Listed here are 7 films with (010) faces with their net spin moment per atom and work function. I obtained every value from PBEsol calculations run in SIESTA.

```
crystal         crystal structure                     film  net moment per atom (μB)  work function (eV)
Mn2Fe3Co5(010)                  –  10 Å, Mn at the surface                     2.303               4.492
Mn2GaB(010)                Pmn2_1                   19.4 Å                     1.004               4.284
MnW(010)                     Cmmm                   10.7 Å                     0.660               4.498
Ni3Pd(010)                 P2_1/m                    5.4 Å                     0.622               4.803
CrPbO4(010)                  Cmmm                   10.1 Å                     0.309               5.802
HfVO4(010)                   Cmmm                    6.6 Å                     0.167               4.958
VGeO4(010)                   Cmmm                    6.4 Å                     0.166               5.212
```

Crystals with a larger work function mostly have a smaller net spin moment per atom. Mn2Fe3Co5(010) and Mn2GaB(010) go against this: Mn2Fe3Co5(010) has the larger work function of the two (4.492 eV against 4.284 eV), yet its net spin moment per atom is larger (2.303 μB against 1.004 μB). I find the largest value of net spin moment per atom for Mn2Fe3Co5(010), 2.303 μB, and the smallest for VGeO4(010), 0.166 μB.